**Calculated density and volume per atom for crystals of three elements**

I ran rev-vdW-DF2 calculations in VASP 6.6.1 for 12 crystals of three elements, and the table collects the resulting density and volume per atom. Unlike the other values, the mean atomic mass comes straight from the chemical formula.

| crystal | density (g/cm³) | mean atomic mass (u) | volume per atom (Å³) |
|---|---|---|---|
| WMoTe4 (P-6m2) | 8.605 | 131.70 | 25.41 |
| PbTiO3 (R3m) | 8.073 | 60.61 | 12.47 |
| GeSnO3 (C2/m) | 5.775 | 47.87 | 13.76 |
| MgCuSe2 (P4mm) | 4.409 | 61.45 | 23.14 |
| TiClO (Pmmn) | 3.406 | 33.11 | 16.14 |
| TiSn2Te6 (C2/m) | 6.402 | 116.77 | 30.29 |
| SiPb7C8 (P3m1) | 9.339 | 98.41 | 17.50 |
| Ge2AsF (Pmn2_1) | 4.815 | 59.79 | 20.62 |
| ZrWS4 (P-6m2) | 5.605 | 67.22 | 19.91 |
| NaAgSe (P4/nmm) | 4.971 | 69.94 | 23.37 |
| Sn4Te7Se (P3m1) | 6.462 | 120.58 | 30.98 |
| SiPb2C (P-6m2) | 6.828 | 113.62 | 27.63 |

If I sort the table by volume per atom, Sn4Te7Se comes out on top at 30.98 Å³ and PbTiO3 at the bottom at 12.47 Å³. The volume per atom and the mean atomic mass largely move in step: the larger the one, the higher the other, as a rule.

The tendency does not hold for MgCuSe2 compared with SiPb7C8. Although the volume per atom of MgCuSe2 is larger (23.14 Å³ against 17.50 Å³), its mean atomic mass, 61.45 u, is lower than the 98.41 u of SiPb7C8. On average, the volume per atom is 14.12 Å³ for the 3 crystals that contain oxygen and 24.32 Å³ for the rest.